## Calculated formation energies of crystals that contain silicon

This table holds calculated formation energies for 8 crystals that contain silicon. The method was r2SCAN, and the program was GPAW. Mean atomic mass comes from the formula, not from the calculations.

| crystal | structure | mean atomic mass (u) | formation energy (eV/atom) |
|---|---|---|---|
| Si4Ge4Sn3Pb | Cm | 81 | 0.13 |
| NiSi | C2 | 43 | -0.22 |
| Si3Sn | C2/m | 51 | 0.09 |
| Ti2Ag2SiGe | Pmn2_1 | 69 | -0.25 |
| K3AuSi4 | Pmmn | 53 | -0.21 |
| W4Si7Ge | Imm2 | 84 | -0.24 |
| HfTiSi2O8 | P2 | 34 | -3.02 |
| Ni4Pd3SiGe4 | I4mm | 73 | -0.27 |

Of all entries, Si4Ge4Sn3Pb shows the highest formation energy, 0.13 eV/atom. At the other end is HfTiSi2O8, with -3.02 eV/atom. Sorting by formation energy does not sort the mean atomic mass in any clear way. Calculations of this kind do not show whether all of these crystals can be made. Some of them exist only on paper.